Here are 10 crystals of space group P4/mmm that contain platinum, each with its density and lattice parameter a. The numbers come from calculations with WC, run in GPAW 26.7.0.

| crystal | density (g/cm³) | a (Å) |
|---|---|---|
| Al2Pt | 7.868 | 4.18 |
| Al3PtRu2 | 9.741 | 3.02 |
| Zr2NiPt | 10.575 | 3.27 |
| NbCo2Pt | 12.986 | 3.80 |
| Al2PtIr | 13.076 | 2.88 |
| FePt | 15.361 | 2.69 |
| FeNiPt2 | 15.815 | 2.69 |
| AgPt | 15.858 | 2.76 |
| NiPt | 16.372 | 2.69 |
| AuPt | 20.020 | 2.82 |

Crystals with a higher density tend to have a smaller lattice parameter a. AuPt and FePt break the pattern. The density of AuPt, 20.020 g/cm³, is higher than the 15.361 g/cm³ of FePt. Even so, its lattice parameter a is larger: 2.82 Å against 2.69 Å. NbCo2Pt and Al2PtIr have nearly the same density, 12.986 g/cm³ and 13.076 g/cm³. Their lattice parameter a differs clearly, 3.80 Å against 2.88 Å.